**A comparison of substitution energy and density of states near the Fermi level in point defects in crystals that contain barium**

The 10 point defects in crystals that contain barium considered here were each calculated with r2SCAN, using VASP, and their substitution energy and density of states near the Fermi level are collected in the table.

| crystal | crystal structure | defect | substitution energy (eV) | DOS within 0.4 eV of the Fermi level (states/eV per atom) |
|---|---|---|---|---|
| BaAlSi | P-6m2 | La-doped, cell of 24 atoms | −0.4 | 0.4 |
| BaIn9Ir2 | P6/mmm | Fe-doped, cell of 24 atoms | 1.8 | 0.2 |
| Ba2IrO4 | I4/mmm | S-doped, cell of 35 atoms | 2.1 | 0.5 |
| BaLaAuSi3 | Amm2 | Bi-doped, cell of 24 atoms | 0.1 | 0.4 |
| BaN2 | C2/c | C-doped, cell of 24 atoms | 0.1 | 0.5 |
| BaPtP | P2_13 | K-doped, cell of 24 atoms | 1.4 | 0.4 |
| Ba2TiNbO6 | P4/mmm | F-doped, cell of 30 atoms | −0.3 | 0.3 |
| Ba3Zn2Au2P4 | P-3m1 | Cu-doped, cell of 44 atoms | 0.5 | 0.1 |
| BaPd5 | P6/mmm | Cs-doped, cell of 36 atoms | 3.1 | 0.9 |
| Ba3P | P6_3/mcm | Sr-doped, cell of 24 atoms | 0.1 | 1.1 |

No consistent tendency in the substitution energy can be read from the density of states near the Fermi level for this set of crystals.

The defects considered carry no charge. Their energies are stated for atoms exchanged with the pure elements.